**Band gaps of crystals that contain cadmium**

For this part of the report we calculated the band gaps of 9 crystals that contain cadmium using LDA in PySCF 2.15.1, and the results are collected in the table. For the crystal structures we relied on a previous relaxation done with r2SCAN. Unlike the other columns, the mean atomic mass is taken from the formula and not from the calculations.

| crystal | mean atomic mass (u) | band gap (eV) |
|---|---|---|
| Cd2TeSe (P4/nmm) | 108 | 0.000 |
| CdTe (rock salt) | 120 | 0.000 |
| Cd3SnTe2S2 (P4/mmm) | 97 | 0.000 |
| CdTe (zinc blende) | 120 | 0.435 |
| Cs2CdPbBr6 (P4/mmm) | 106 | 0.632 |
| AlCdNO (Pmc2_1) | 42 | 0.753 |
| Cs2CdPbBrCl5 (Pmmm) | 84 | 1.059 |
| CdBiS2Br (C2/m) | 93 | 1.524 |
| Li2CdGeS4 (Pmn2_1) | 41 | 2.119 |

When we compare the mean atomic mass with the band gap, we see that a higher mean atomic mass usually comes with a smaller band gap. CdTe (zinc blende) and Cd3SnTe2S2 depart from this pattern. The mean atomic mass is higher for CdTe (zinc blende) (120 u) than for Cd3SnTe2S2 (97 u), yet the band gap of CdTe (zinc blende), at 0.435 eV, is larger than the 0.000 eV found for Cd3SnTe2S2. The 4 crystals that contain tellurium have a mean band gap of 0.109 eV, compared with 1.217 eV for the others.